### Volumes per atom of crystals that contain aluminium

Calculations with PBE+U in VASP 6.6.1 provide the volumes per atom of 17 crystals that contain aluminium, which are given in the table below. Of the quantities listed, only the mean atomic mass is obtained from the formula rather than from the calculations.

```
crystal,volume per atom (Å³),mean atomic mass (u)
GdAl12Pb16 (I-43m),26.4,131
EuAlAu (Pnma),23.4,125
GdAlOs2C (Cmcm),16.2,115
Eu3AlP3 (Cmce),26.1,82
Gd2ErAl9Pt2 (Immm),19.0,80
GdAl4Ga4Cu4 (I4/mmm),15.7,61
CaEu2Al3Si3 (P6_3/mmc),23.3,57
EuAl9Pt (P6_3/mmc),18.9,54
EuAl10Fe2 (Cmcm),16.0,41
BaAl2Fe2O7 (C2/c),15.2,35
Zn3CrAlO6 (R3m),11.2,34
Ca2AlCoO5 (Ima2),12.1,27
Ca2MnAlO5 (Ima2),12.3,27
Mn2Al4O9 (Pbam),12.2,24
MnAl2O4F (P3_2),13.7,24
Cr2Al4O9 (Pbam),11.0,24
Li4Al3FeO8 (R-3m),8.6,18
```

The largest volume per atom is found for GdAl12Pb16 and the smallest for Li4Al3FeO8. As the volume per atom increases, the mean atomic mass mostly increases too. An exception is MnAl2O4F. Its volume per atom of 13.7 Å³ exceeds the 11.2 Å³ of Zn3CrAlO6, but its mean atomic mass, 24 u, is lower than that of Zn3CrAlO6, 34 u. Averaged over the 8 crystals that contain oxygen, the volume per atom is 12.0 Å³. For the remaining crystals the mean is 20.6 Å³. The volume per atom of GdAlOs2C, 16.2 Å³, lies close to that of EuAl10Fe2, 16.0 Å³. The mean atomic mass, however, is 115 u for GdAlOs2C and 41 u for EuAl10Fe2.